### Computed values of density, formation energy and mean nearest-neighbour distance across crystals of space group P6_3/mmc

Listed below are 9 crystals of space group P6_3/mmc together with their density, formation energy and mean nearest-neighbour distance. Each value is the result of an LDA calculation performed in Quantum ESPRESSO.

```
crystal,density (g/cm³),formation energy (eV/atom),mean nearest-neighbour distance (Å)
LaMg2,4.04,0.01,3.1909
MgTl3,10.50,-0.01,3.2647
CrCoGe,8.91,-0.10,2.3620
ScMn2,6.63,-0.20,2.4985
Mn3Pt,13.32,-0.25,2.3809
NbS,5.75,-0.69,2.3753
WS2,8.00,-1.04,2.3891
ZrClF,3.75,-2.05,2.1988
ScGaO3,5.10,-3.07,1.9434
```

No crystal in the table exceeds the formation energy of LaMg2, which is 0.01 eV/atom, and none falls below that of ScGaO3, which is −3.07 eV/atom. Crystals with a higher formation energy tend to have a larger mean nearest-neighbour distance as well, although the relation is not strict. Not every pair follows the trend, however. CrCoGe has a higher formation energy than WS2, with −0.10 eV/atom compared with −1.04 eV/atom, but its mean nearest-neighbour distance of 2.3620 Å is smaller than the 2.3891 Å of WS2.